The calculations cover 6 crystals with the Heusler structure that contain bismuth. They were run with PBE in Quantum ESPRESSO 7.5. The table collects the resulting density and lattice parameter a. Mean atomic mass needs no calculation of the crystal. The formula fixes it. Volumes from PBE tend to be slightly too large. As a result, densities tend to be slightly too low.

```
crystal  density (g/cm³)   a (Å)  mean atomic mass (u)
ZnPd2Bi            11.17  6.6165                   122
AuPd2Bi            13.75  6.6870                   155
CoAg2Bi            10.42  6.7565                   121
AgPd2Bi            11.80  6.6801                   132
Li2AgBi             7.23  6.7237                    83
LiPd2Bi            10.07  6.5649                   107
```

Of all crystals in the table, AuPd2Bi has the highest density, at 13.75 g/cm³. The lowest density belongs to Li2AgBi, at 7.23 g/cm³. Ordering by mean atomic mass reproduces the order by density exactly. Among the crystals that contain silver, 3 in all, the mean density is 9.82 g/cm³. Among the remaining ones it is 11.66 g/cm³.